# Bismuth-doped crystals: maximum atomic spin moment and gap between filled and empty levels

Here we compare 8 bismuth-doped crystals by their maximum atomic spin moment and gap between filled and empty levels. Every value comes from a PBE calculation in VASP.

```
crystal,crystal structure,defect,max. spin moment of an atom (μB),gap between filled and empty levels (eV)
WSeS,–,"Bi-doped, sheet, cell of 36 atoms",0.147,0.000
ZrO2,P4_2/nmc,"Bi-doped, cell of 24 atoms",0.162,0.180
Si3Ge3N8,Pm,"Bi-doped, cell of 28 atoms",0.191,0.030
Rb2NiTe2,Immm,"Bi-doped, cell of 35 atoms",0.256,0.158
Sr4Se3S,R-3m,"Bi-doped, cell of 32 atoms",0.325,0.000
NbVZnCdO7,P1,"Bi-doped, cell of 44 atoms",0.375,0.000
CaF2,Pnma,"Bi-doped, cell of 24 atoms",0.455,0.851
MnZn5Se6,Pmm2,"Bi-doped, cell of 24 atoms",4.006,0.000
```

- No crystal here has a maximum atomic spin moment above that of Bi-doped MnZn5Se6, 4.006 μB, and none falls below that of Bi-doped WSeS, 0.147 μB.
- We find no obvious pattern linking the gap between filled and empty levels to the maximum atomic spin moment across the table.
- The mean maximum atomic spin moment reaches 1.493 μB in the 3 crystals that contain selenium and 0.288 μB in the remaining crystals.